# Volume per atom and density of crystals of space group C2/m

This table gathers calculated volume per atom and density for 11 crystals of space group C2/m. The calculations were done in UPET with PET-MAD-S 1.6.

| crystal | volume per atom (Å³) | density (g/cm³) |
|---|---|---|
| Hf4CdPd | 20.4 | 12.67 |
| Pd3Bi2Se2 | 22.4 | 9.49 |
| ZrRu3N4 | 10.2 | 9.18 |
| Zr4Hf2CN5 | 12.1 | 9.17 |
| In3Cu2 | 19.2 | 8.17 |
| ZrMoN2 | 11.4 | 7.87 |
| Li3Zn2Bi2 | 20.3 | 6.66 |
| Sn2Pb3S5 | 26.0 | 6.51 |
| BaSrGa8 | 21.6 | 6.03 |
| Cd2Sb2O7 | 15.6 | 5.61 |
| YAl2GaN4 | 10.1 | 5.50 |

The largest volume per atom belongs to Sn2Pb3S5 (26.0 Å³). The smallest volume per atom belongs to YAl2GaN4 (10.1 Å³). In this table the volume per atom and the density are not related in any clear way.

Throughout, we use the fact that the density of a crystal equals its mean atomic mass over its volume per atom. If the mass is given in u and the volume in Å³, the factor 1.6605 converts the result to g/cm³. Hf4CdPd and Li3Zn2Bi2 have nearly the same volume per atom (20.4 Å³ and 20.3 Å³) but clearly different densities: 12.67 g/cm³ and 6.66 g/cm³. Taking only the 4 crystals that contain nitrogen, we get a mean volume per atom of 10.9 Å³. The other crystals give 20.8 Å³.